Calculated gap between filled and empty levels, distance to the site's neighbours and substitution energy of point defects in crystals that contain oxygen

For 10 point defects in crystals that contain oxygen, we calculated the gap between filled and empty levels, distance to the site's neighbours and substitution energy with SOGGA, using VASP, and the results are collected in the table below.

```
crystal    crystal structure                      defect  gap between filled and empty levels (eV)  mean distance to neighbours (Å)  substitution energy (eV)
CuScO2              P6_3/mmc   Y-doped, cell of 32 atoms                                      2.25                             2.22                       0.3
CaV2O6                  C2/m   S-doped, cell of 54 atoms                                      2.05                             2.06                       2.8
ZrO2                  P2_1/c  Ni-doped, cell of 24 atoms                                      0.95                             2.08                      10.1
Bi2SeO2               I4/mmm  Ta-doped, cell of 25 atoms                                      0.76                             1.94                      −1.4
GeO2                P4_2/mnm  Au-doped, cell of 24 atoms                                      0.00                             2.02                       6.7
MgMoO4                  P2/c   V-doped, cell of 24 atoms                                      0.00                             1.79                       1.2
MgO2                    Pa-3   B-doped, cell of 48 atoms                                      0.00                             1.27                       3.6
Cu2GeO4             I4_1/amd  Ga-doped, cell of 28 atoms                                      0.00                             1.86                       0.4
SrTiO3                I4/mcm  As-doped, cell of 40 atoms                                      0.00                             1.85                       6.3
Zn4GeSnO8              F-43m  Al-doped, cell of 28 atoms                                      0.00                             1.94                      −3.0
```

The values of the distance to the site's neighbours span from 1.27 Å, found for B-doped MgO2, to 2.22 Å, found for Y-doped CuScO2. As a rule, though not without exceptions, a larger gap between filled and empty levels goes along with a larger distance to the site's neighbours in this set. An exception is Ta-doped Bi2SeO2: its gap between filled and empty levels is larger than that of Au-doped GeO2 (0.76 eV against 0.00 eV), yet its distance to the site's neighbours is smaller (1.94 Å against 2.02 Å). The defects studied carry no charge, and their energies are for atoms exchanged with the pure elements.